Formation energy, volume per atom and density for a set of crystals of space group I-4m2

The formation energy, volume per atom and density of 13 crystals of space group I-4m2 were calculated with LDA in CP2K 2026.2, and the results are collected in the following table.

| crystal | formation energy (eV/atom) | volume per atom (Å³) | density (g/cm³) |
|---|---|---|---|
| SiGe | 0.3013 | 16.32 | 5.124 |
| Si9Pb | 0.1119 | 20.95 | 3.647 |
| Bi2TeSe2 | 0.0488 | 34.96 | 6.683 |
| GeSb2Te4 | 0.0306 | 30.56 | 6.415 |
| Si2Ge | 0.0183 | 20.24 | 3.523 |
| GeBi2Te4 | -0.0010 | 32.08 | 7.402 |
| GeBi2Te2S2 | -0.0341 | 28.63 | 6.710 |
| GaIn2Sb3 | -0.1121 | 31.71 | 5.801 |
| GaIn2Sb2As | -0.1406 | 29.67 | 5.762 |
| In7SbAs6 | -0.1849 | 28.47 | 5.728 |
| Ga7SbAs6 | -0.2884 | 22.98 | 5.468 |
| AlIn2P3 | -0.3482 | 23.12 | 4.183 |
| Al7SbAs6 | -0.4408 | 23.13 | 3.898 |

With 0.3013 eV/atom, SiGe has the highest formation energy of all entries, whereas the formation energy of Al7SbAs6, -0.4408 eV/atom, is the lowest. Within this set, the formation energy gives no useful indication of the density.

LDA usually gives volumes slightly smaller than measured, and therefore densities that are slightly too high.